The band gap, Debye temperature and Poisson's ratio given below for 12 crystals with the half-Heusler structure come from calculations with r2SCAN in GPAW.

| crystal | band gap (eV) | elastic Debye temperature (K) | Poisson's ratio |
|---|---|---|---|
| AlGaCo | 0.00 | 398.9 | 0.330 |
| NbFeBi | 0.83 | 305.6 | 0.325 |
| VFeSb | 0.62 | 391.5 | 0.323 |
| ScPdSb | 0.34 | 319.5 | 0.299 |
| AlGaCu | 0.00 | 400.8 | 0.288 |
| NbFeSb | 0.75 | 410.5 | 0.287 |
| YPdSb | 0.29 | 292.9 | 0.287 |
| LuNiSb | 0.31 | 321.6 | 0.234 |
| CaMgGe | 0.92 | 365.6 | 0.217 |
| NaAlGe | 0.59 | 402.8 | 0.208 |
| LiMgAs | 1.77 | 447.8 | 0.183 |
| LiInGe | 0.00 | 338.6 | 0.179 |

No consistent trend links the band gap to the Debye temperature in these data. Taken as a group, the 3 crystals that contain aluminium average 0.20 eV in band gap, against 0.65 eV for all other entries.